## Longitudinal speed of sound, elastic constant C13, Young's modulus and elastic constant C11 of crystals of three elements

Here we compare 7 crystals of three elements. For each one the table gives the longitudinal speed of sound, elastic constant C13, Young's modulus and elastic constant C11. The values come from PET-OMat-S calculations in UPET.

```
crystal,longitudinal speed of sound (km/s),C13 (GPa),Young's modulus (GPa),C11 (GPa)
ScGa5N6 (P-4m2),7.03,119,208.3,311.0
MnNiP2 (P-3m1),6.55,53,193.7,244.5
Al6Ni2Ru (P-3m1),6.01,88,97.2,163.4
Ga2TlP3 (I-4m2),4.59,46,90.4,115.8
YMnGa (P4/nmm),4.17,55,78.3,99.2
CuPdSn2 (P-3m1),3.70,70,58.8,102.7
MgHg4S5 (I-4m2),3.41,44,46.0,79.8
```

Rank the crystals by longitudinal speed of sound. The ranking by Young's modulus is exactly the same. The Young's modulus of ScGa5N6 is 208.3 GPa. This is the highest value here. The lowest value belongs to MgHg4S5, at 46.0 GPa.